Computed mean nearest-neighbour distance and surface energy for films that contain sulfur

The table lists the mean nearest-neighbour distance and surface energy of 14 films that contain sulfur, calculated with PET-OMat-S in UPET 0.3.1.

```
crystal           crystal structure   film  mean nearest-neighbour distance (Å)  surface energy (J/m²)
Pb4Se3S(110)                 P4/mmm  9.1 Å                                2.986                    0.2
LiGaSeS(100)                 Pmn2_1  3.9 Å                                2.338                    0.2
LiNiSeS(11-20)                 P3m1  5.2 Å                                2.297                    0.6
BaMoS4(001)                  I4_1/a  4.1 Å                                2.351                    0.1
SnS2(110)                     I-42d  6.1 Å                                2.465                    0.3
In2CuPS2(100)                 I-4m2  8.0 Å                                2.411                    0.5
TiS(11-20)                  WC type  6.4 Å                                2.419                    1.4
ZnCd2S3(100)                     C2  6.0 Å                                2.387                    0.4
Pb6Te2SeS3(110)                P2/m  7.6 Å                                2.803                    0.3
Sr4Se3S(10-10)                 R-3m  6.3 Å                                2.929                    0.8
NaSbSeS(11-20)                  R3m  6.1 Å                                2.592                    0.4
Pb4TeSe2S(100)               I4/mmm  9.2 Å                                3.002                    0.2
Sc6As2S(110)                   C2/m  7.0 Å                                2.607                    1.2
Zn2BeSeS2(11-20)               P3m1  7.5 Å                                2.214                    0.3
```

The mean nearest-neighbour distance is largest for Pb4TeSe2S(100), at 3.002 Å, and smallest for Zn2BeSeS2(11-20), at 2.214 Å. Compared across the table, surface energy and mean nearest-neighbour distance follow no evident pattern.